Here we collect calculated values of the ionisation energy, surface energy and mean nearest-neighbour distance for 12 films with (001) faces that contain oxygen. Every value comes from PBE calculations run in CP2K.

| crystal | crystal structure | film | ionisation energy (eV) | surface energy (J/m²) | mean nearest-neighbour distance (Å) |
|---|---|---|---|---|---|
| SrO(001) | rock salt | 10.4 Å | 3.52 | 0.516 | 2.527 |
| MgO(001) | rock salt | 6.3 Å | 5.04 | 0.954 | 2.142 |
| ZrO2(001) | rutile | 8.1 Å | 5.18 | 1.755 | 2.023 |
| ZnO(001) | rock salt | 12.8 Å | 5.21 | 0.601 | 2.164 |
| HfO2(001) | I4_1/amd | 5.2 Å | 5.90 | 1.249 | 2.052 |
| SrSnO3(001) | Pnma | 8.7 Å | 5.99 | 1.077 | 2.156 |
| ZrHfO4(001) | P2_1/c | 8.0 Å | 6.30 | 1.364 | 2.018 |
| TaNO(001) | P2_1/c | 5.1 Å | 6.44 | 1.355 | 1.912 |
| ScTaO4(001) | P2/c | 5.2 Å | 6.92 | 1.145 | 1.893 |
| GeSnO4(001) | P2_1/c | 10.2 Å | 7.16 | 1.236 | 1.893 |
| YNbO4(001) | P2/c | 10.5 Å | 7.24 | 0.827 | 1.959 |
| ZrGeO4(001) | I4_1/a | 10.5 Å | 7.49 | 0.878 | 1.856 |

The mean nearest-neighbour distance and the ionisation energy tend to move in opposite directions: a larger mean nearest-neighbour distance mostly goes with a lower ionisation energy. Compare SrSnO3(001) with ZrO2(001). The mean nearest-neighbour distance is 2.156 Å for SrSnO3(001) and 2.023 Å for ZrO2(001), so SrSnO3(001) has the larger mean nearest-neighbour distance, but its ionisation energy is higher: 5.99 eV against 5.18 eV. The ionisation energy ranges from 3.52 eV for SrO(001) up to 7.49 eV for ZrGeO4(001).